### Table of crystals of space group Pna2_1 with their density, band gap, mean nearest-neighbour distance and effective hole mass

Each row of the table belongs to one of 12 crystals of space group Pna2_1 and shows its density, band gap, mean nearest-neighbour distance and effective hole mass, as VASP calculates them with PBEsol.

| crystal | density (g/cm³) | band gap (eV) | mean nearest-neighbour distance (Å) | hole mass (mₑ) |
|---|---|---|---|---|
| CdN2 | 6.51 | 0.7 | 1.68 | 1.103 |
| MgSiAs2 | 3.57 | 1.3 | 2.41 | 0.279 |
| MgGeP2 | 3.00 | 1.3 | 2.37 | 0.341 |
| CdSb2 | 5.61 | 0.6 | 2.80 | 0.327 |
| LiAlO2 | 2.70 | 4.9 | 1.82 | 2.939 |
| MgGeSb2 | 4.53 | 0.4 | 2.68 | 0.100 |
| LiInSe2 | 4.48 | 1.7 | 2.54 | 0.590 |
| ScBN2 | 3.85 | 1.8 | 1.69 | 1.622 |
| MgSiSb2 | 4.08 | 0.7 | 2.63 | 0.198 |
| MgSiP2 | 2.28 | 1.7 | 2.31 | 0.441 |
| CdP2 | 4.22 | 1.4 | 2.29 | 0.537 |
| MnSiN2 | 4.43 | 1.3 | 1.82 | 1.202 |

When we move to crystals whose band gap is larger, the density mostly becomes lower. Compare LiInSe2 with MgSiAs2: the band gap is 1.7 eV for LiInSe2 and 1.3 eV for MgSiAs2, while the density is 4.48 g/cm³ and 3.57 g/cm³. So the crystal with the larger band gap here has the higher density. The lowest density belongs to MgSiP2 (2.28 g/cm³), the highest density to CdN2 (6.51 g/cm³).